The table below lists 9 crystals of three elements with their Young's modulus, elastic constant C44 and bulk modulus, all calculated with SOGGA11 in VASP.

| crystal | structure | Young's modulus (GPa) | C44 (GPa) | bulk modulus (GPa) |
|---|---|---|---|---|
| ScInN2 | P4/nmm | 323 | 144.1 | 197.3 |
| RuSbO3 | R3c | 167 | 101.8 | 168.6 |
| V2SnC | P6_3/mmc | 178 | 69.4 | 131.0 |
| Mg3BN3 | P4/mmm | 113 | 12.8 | 116.5 |
| ZnGeAs2 | I-42d | 81 | 41.5 | 70.0 |
| ZnSnAs2 | I-42d | 66 | 33.9 | 61.6 |
| Ca2AuP | Heusler | 73 | 21.2 | 47.3 |
| Sr2AuP | Heusler | 61 | 17.8 | 37.4 |
| Ba2AuP | Heusler | 48 | 14.2 | 28.8 |

The highest elastic constant C44 in the table belongs to ScInN2 (144.1 GPa). The lowest elastic constant C44 belongs to Mg3BN3 (12.8 GPa). Crystals with a higher bulk modulus mostly have a higher elastic constant C44 as well, although this is a tendency rather than a strict rule. Compare Mg3BN3 with Ca2AuP. Although the bulk modulus of Mg3BN3 (116.5 GPa) is higher than that of Ca2AuP (47.3 GPa), the elastic constant C44 of Mg3BN3 (12.8 GPa) is lower than that of Ca2AuP (21.2 GPa). If we separate out the 3 crystals that contain phosphorus, their elastic constant C44 averages 17.7 GPa. For the rest, the average is 67.2 GPa. The series Ca2AuP 21.2 GPa, Sr2AuP 17.8 GPa, Ba2AuP 14.2 GPa changes only one element, taken from successive rows of one group. The elastic constant C44 drops at every step.